**Band gaps of crystals of space group P2_1/c**

Take 6 crystals of space group P2_1/c. Their band gaps were worked out with PBE in SIESTA, and that is what the table shows. The geometries used here come from an earlier relaxation with PBEsol. The mean atomic mass is just the formula worked out, not something the calculations produce.

| crystal | mean atomic mass (u) | band gap (eV) |
|---|---|---|
| CoSb2 | 100.8 | 0.00 |
| NbRuO4 | 43.0 | 0.00 |
| FeAsS | 54.3 | 0.80 |
| ZrHfO4 | 55.6 | 3.69 |
| NbSbO4 | 46.4 | 1.99 |
| CaLa2ZrO6 | 50.5 | 3.14 |

If you try to line up the mean atomic masses against the band gaps, no clear pattern comes out for these crystals.